Using GPAW 26.7.0 with GLLB-SC, the effective electron mass and minimum direct gap were calculated for 10 crystals that contain yttrium, and the results are gathered in the table. All calculations start from structures that had already been relaxed with PBE. The mean atomic mass in the table requires no calculation, since it follows from the formula.

\begin{tabular}{lrrr}
\hline
crystal & electron mass (mₑ) & mean atomic mass (u) & minimum direct gap (eV) \\
\hline
Cs2RbYCl6 (Fm-3m) & 0.484 & 65.3 & 9.125 \\
YScO3 (P6\_3/mmc) & 1.006 & 36.4 & 6.301 \\
RbYS2 (R-3m) & 0.623 & 59.6 & 5.195 \\
YAl4GaN6 (Cm) & 0.309 & 29.2 & 4.821 \\
YAl5N6 (P3m1) & 0.418 & 25.7 & 4.673 \\
Na2YAuCl6 (Fm-3m) & 0.476 & 54.5 & 4.293 \\
YAgS2 (R-3m) & 0.881 & 65.2 & 4.194 \\
YAl3Ga2N6 (P3m1) & 0.269 & 32.8 & 3.655 \\
YScIn2N4 (Fmmm) & 0.219 & 52.4 & 2.365 \\
Y4MgZnSe8 (F-43m) & 0.270 & 76.9 & 1.843 \\
\hline
\end{tabular}

There is a general trend for the minimum direct gap to be larger where the effective electron mass is larger. YAgS2 does not fit this tendency: its effective electron mass is larger than that of YAl4GaN6 (0.881 mₑ against 0.309 mₑ), yet its minimum direct gap is smaller (4.194 eV against 4.821 eV). The largest effective electron mass in the table belongs to YScO3 (1.006 mₑ), and the smallest to YScIn2N4 (0.219 mₑ). Of the crystals in the table, 4 contain nitrogen. Their mean effective electron mass is 0.304 mₑ, against 0.623 mₑ for the others. Cs2RbYCl6 and Na2YAuCl6 have nearly the same effective electron mass (0.484 mₑ and 0.476 mₑ), yet their minimum direct gap values differ clearly, at 9.125 eV and 4.293 eV.